Table of computed mean nearest-neighbour distance, density and formation energy for crystals that contain zinc

The following table presents the mean nearest-neighbour distance, density and formation energy of 10 crystals that contain zinc, as calculated with MACE-MPA-0 using MACE 0.3.16. The mean atomic mass given in the table is not a result of the calculations. It follows directly from the chemical formula.

| crystal | structure | mean nearest-neighbour distance (Å) | density (g/cm³) | mean atomic mass (u) | formation energy (eV/atom) |
|---|---|---|---|---|---|
| ZnGeO3 | R3c | 1.92 | 6.213 | 37.20 | -1.630 |
| ZnGeN2 | Pna2_1 | 1.92 | 5.820 | 41.51 | -0.252 |
| ZnCdGe2O4 | Pm | 2.04 | 5.356 | 48.38 | -1.212 |
| ZnAlGaO4 | R3m | 1.95 | 5.017 | 32.30 | -2.178 |
| ZnCd2Se2S | I-4m2 | 2.55 | 4.986 | 80.03 | -0.662 |
| MgZn3O4 | Pc | 1.99 | 4.780 | 35.56 | -1.867 |
| Zn5Se2S3 | R3m | 2.38 | 4.472 | 58.10 | -0.764 |
| Zn4SeS3 | Amm2 | 2.37 | 4.301 | 54.58 | -0.784 |
| MgZnO2 | P-4m2 | 1.99 | 4.121 | 30.42 | -2.165 |
| TiZnCu2S4 | I-4 | 2.32 | 3.934 | 46.07 | -0.747 |

As a rule, though with some deviations, the crystals whose mean atomic mass is higher are also those whose mean nearest-neighbour distance is larger. ZnGeO3 and MgZnO2 do not follow the tendency. The mean atomic mass is 37.20 u for ZnGeO3 and 30.42 u for MgZnO2, so higher for ZnGeO3, while the mean nearest-neighbour distance of ZnGeO3 (1.92 Å) is smaller than that of MgZnO2 (1.99 Å).